We used VASP with PBE to calculate the defect formation energy and maximum shift of a host atom of 16 zirconium vacancies, and the table summarizes what came out.

| crystal | crystal structure | defect | defect formation energy (eV) | max. shift of a host atom (Å) |
|---|---|---|---|---|
| Zr2Ga | I4/mcm | Zr vacancy, cell of 23 atoms | 3.3 | 0.906 |
| ZrTiPt2Si4 | Pm | Zr vacancy, cell of 31 atoms | 2.3 | 0.551 |
| ZrNi2 | cubic Laves | Zr vacancy, cell of 23 atoms | −0.8 | 0.549 |
| ZrMoN2 | P-6 | Zr vacancy (3-fold site), cell of 35 atoms | 4.2 | 0.287 |
| ZrTiH2 | Pmmm | Zr vacancy, cell of 31 atoms | 2.3 | 0.287 |
| ZrHfO4 | P-4m2 | Zr vacancy, cell of 23 atoms | 15.9 | 0.195 |
| ZrTiNbN3 | Imm2 | Zr vacancy, cell of 29 atoms | 2.3 | 0.192 |
| Zr4AlGaC2 | P-6m2 | Zr vacancy (site 2 of 2), cell of 31 atoms | 5.5 | 0.189 |
| ZrRe2 | P6_3/mmc | Zr vacancy, cell of 35 atoms | 4.3 | 0.179 |
| Zr5HfN6 | P-6m2 | Zr vacancy (site 1 of 3), cell of 35 atoms | 3.9 | 0.141 |
| Ba2ZrTiO6 | Fm-3m | Zr vacancy, cell of 39 atoms | 14.8 | 0.136 |
| ZrAl3 | I4/mmm | Zr vacancy, cell of 31 atoms | 0.8 | 0.134 |
| ZrSi | Cmcm | Zr vacancy, cell of 23 atoms | 3.8 | 0.090 |
| ZrHf3N4 | Cmmm | Zr vacancy, cell of 31 atoms | 2.0 | 0.082 |
| Zr4C3N | Pm-3m | Zr vacancy (next to 6 C), cell of 31 atoms | 8.1 | 0.080 |
| ZrHfN2 | P4/mmm | Zr vacancy, cell of 31 atoms | 2.5 | 0.057 |

Across this set, knowing the maximum shift of a host atom of a crystal says little about its defect formation energy.